## Gap between filled and empty levels and maximum atomic spin moment across point defects in crystals that contain oxygen

What follows is a table of 6 point defects in crystals that contain oxygen, each given with its gap between filled and empty levels and maximum atomic spin moment. None of these figures was measured: they come from calculations with PBEsol0, carried out in the unnamed code. Before these calculations, the structures were relaxed with a different method, PBEsol.

| crystal | crystal structure | defect | gap between filled and empty levels (eV) | max. spin moment of an atom (μB) |
|---|---|---|---|---|
| ZrHfSiGeO8 | I-4 | Nb-doped, cell of 48 atoms | 3.5 | 0.53 |
| Na2Cu2TeO6 | C2/m | H interstitial, cell of 34 atoms | 2.0 | 0.73 |
| GaCuW2O8 | P2 | W vacancy (6-fold site), cell of 23 atoms | 1.9 | 0.85 |
| NiSb2O4 | P4_2/mbc | O vacancy (next to 2 Ni and 1 Sb), cell of 27 atoms | 1.6 | 1.70 |
| Zr2HfTiO8 | C222 | Zr vacancy, cell of 35 atoms | 1.2 | 0.92 |
| Li2FeCoO4 | R-3m | Cd-doped, cell of 32 atoms | 1.0 | 0.85 |

Crystals with a larger gap between filled and empty levels tend, on the whole, to have a smaller maximum atomic spin moment. One departure from the rule concerns the O vacancy in NiSb2O4 and Cd-doped Li2FeCoO4. Although the O vacancy in NiSb2O4 has the larger gap between filled and empty levels (1.6 eV, compared with 1.0 eV), its maximum atomic spin moment of 1.70 μB is larger than the 0.85 μB of Cd-doped Li2FeCoO4.